Crystals of space group I-4: formation energy and mean nearest-neighbour distance

Table contents: formation energy and mean nearest-neighbour distance of 12 crystals of space group I-4, from MACE-MPA-0 calculations performed with MACE. Mean atomic masses are derived from the formulae and do not result from the calculations.

| crystal | formation energy (eV/atom) | mean atomic mass (u) | mean nearest-neighbour distance (Å) |
|---|---|---|---|
| Zr2SiGeO8 | -2.94 | 34.3 | 1.80 |
| SrCaZrTiO6 | -3.32 | 36.3 | 2.11 |
| AlIn2BN4 | -0.44 | 40.4 | 1.80 |
| SrCaGaSbO6 | -2.37 | 41.5 | 2.11 |
| ZrHfTiGeO8 | -3.06 | 43.2 | 1.89 |
| AlGaCu2S4 | -0.71 | 44.0 | 2.30 |
| Ga2CdO4 | -1.77 | 45.1 | 1.92 |
| Al5As4P | -0.52 | 46.6 | 2.43 |
| ZnGa2S4 | -0.75 | 47.6 | 2.32 |
| GeSnSe4 | -0.29 | 84.5 | 2.42 |
| Ag2GePbSe4 | -0.26 | 101.4 | 2.56 |
| Pd16SbPI2 | -0.13 | 105.5 | 2.50 |

- The formation energy ranges from -3.32 eV/atom for SrCaZrTiO6 to -0.13 eV/atom for Pd16SbPI2.
- A higher mean atomic mass is mostly accompanied by a higher formation energy.
- For Ga2CdO4 and AlIn2BN4 the trend does not hold: Ga2CdO4 has the higher mean atomic mass (45.1 u, 40.4 u for AlIn2BN4), and its formation energy of -1.77 eV/atom is lower than the -0.44 eV/atom of AlIn2BN4.
- The 3 crystals that contain zirconium have a mean formation energy of -3.11 eV/atom, against -0.80 eV/atom for the remainder.
- Mean atomic mass is almost the same for ZrHfTiGeO8 and AlGaCu2S4 (43.2 u, 44.0 u), whereas their formation energy values are -3.06 eV/atom and -0.71 eV/atom.